For 10 crystals of space group P-6m2 that contain chlorine, we calculated the band gap, maximum zone-centre phonon frequency without LO shift and minimum optical phonon frequency with PBE in Quantum ESPRESSO 7.5, and the results are listed in the table.

```
crystal     band gap (eV)  max. phonon at Γ, no LO shift (cm⁻¹)  min. optical phonon at Γ (cm⁻¹)
Be2GaN2Cl            0.83                                   783                           −215.3
Be2AlN2Cl            0.87                                   840                           −132.7
Be2InN2Cl            0.81                                   754                            −76.1
Tl3ICl2              2.10                                   149                             18.6
Tl3BrCl2             2.20                                   153                             22.4
ScBe2N2Cl            0.24                                   817                             24.0
CsBa2AsCl2           1.09                                   161                             25.9
Cs3BrCl2             4.37                                   137                             28.9
KPb2PCl2             0.43                                   226                             37.3
Rb3BrCl2             4.23                                   149                             37.7
```

A higher maximum zone-centre phonon frequency without LO shift usually goes with a smaller band gap in this table. This is a tendency, and it has exceptions. The tendency does not hold everywhere. Take Be2AlN2Cl and KPb2PCl2: Be2AlN2Cl has the higher maximum zone-centre phonon frequency without LO shift, 840 cm⁻¹ against 226 cm⁻¹, but its band gap of 0.87 eV is larger than the 0.43 eV of KPb2PCl2. Consider Be2AlN2Cl 0.87 eV, Be2GaN2Cl 0.83 eV, Be2InN2Cl 0.81 eV. One element is replaced by the next one down its group each time, and each time the band gap goes down. The largest band gap in the table belongs to Cs3BrCl2, at 4.37 eV, and the smallest to ScBe2N2Cl, at 0.24 eV. In the table of phonon frequencies, a negative value stands for an imaginary frequency. An imaginary frequency tells us that the structure is not stable in this form.